The table lists the Debye temperature and mean nearest-neighbour distance of 11 crystals of three elements. All values were calculated with PBE+D3 in CP2K 2026.2.

| crystal | structure | elastic Debye temperature (K) | mean nearest-neighbour distance (Å) |
|---|---|---|---|
| GaAlN2 | P4/mmm | 893 | 2.08 |
| B4SbAs3 | P-43m | 604 | 2.12 |
| AlBAs2 | P-4m2 | 482 | 2.23 |
| ZnSnN2 | P-4m2 | 445 | 2.08 |
| H4NF | P6_3mc | 376 | 1.15 |
| Al2SbAs | P-4m2 | 327 | 2.55 |
| Ca4SbAs | I4mm | 314 | 3.07 |
| Ga4Sb3P | P-43m | 282 | 2.53 |
| GaInS3 | R3c | 242 | 2.42 |
| GaAgSe2 | I-42d | 196 | 2.49 |
| AlInBi2 | R3m | 169 | 2.82 |

The Debye temperature and the mean nearest-neighbour distance tend to move in opposite directions. A crystal with a higher Debye temperature usually has a smaller mean nearest-neighbour distance. An exception is B4SbAs3. Its Debye temperature is higher than that of H4NF, at 604 K against 376 K. Its mean nearest-neighbour distance is larger, though, at 2.12 Å against 1.15 Å.